## Exercise: mean nearest-neighbour distance, elastic constant C44 and elastic constant C11 for a set of crystals that contain zinc

The table below lists the mean nearest-neighbour distance, elastic constant C44 and elastic constant C11 of 11 crystals that contain zinc, all calculated with SevenNet-l3i5 in SevenNet 0.13.0.

| crystal | mean nearest-neighbour distance (Å) | C44 (GPa) | C11 (GPa) |
|---|---|---|---|
| ZnSnTe2 (R-3m) | 2.988 | 3.99 | 53.24 |
| Zr2TiZn (R-3m) | 2.949 | 7.05 | 123.12 |
| Zn2Hg3Se2S3 (R3m) | 2.481 | 13.97 | 75.47 |
| Mg3Zn2Se2S3 (R3m) | 2.428 | 14.69 | 87.63 |
| Mg5ZnSe6 (R3) | 2.551 | 15.75 | 71.35 |
| ZnPbS2 (R-3m) | 2.702 | 15.99 | 65.33 |
| Sc3ZnO (Pm-3m) | 2.373 | 36.04 | 137.36 |
| Zn3CdO4 (P-43m) | 2.041 | 49.06 | 141.52 |
| Ba2ZnWO6 (Fm-3m) | 2.175 | 71.05 | 151.54 |
| Mg2ZnCuO4 (P4mm) | 2.118 | 84.69 | 269.52 |
| ZnSiO3 (R3c) | 1.841 | 106.53 | 466.31 |

Crystals with a larger mean nearest-neighbour distance tend, on the whole, to have a lower elastic constant C11. Compare Zr2TiZn with Zn2Hg3Se2S3: Zr2TiZn has the larger mean nearest-neighbour distance, 2.949 Å as against 2.481 Å, and yet its elastic constant C11 (123.12 GPa) is higher than that of Zn2Hg3Se2S3 (75.47 GPa). No crystal in the table exceeds the elastic constant C11 of ZnSiO3, which is 466.31 GPa, and none falls below that of ZnSnTe2, which is 53.24 GPa. Averaged over the 5 crystals that contain oxygen, the elastic constant C11 comes to 233.25 GPa, compared with 79.36 GPa for the rest.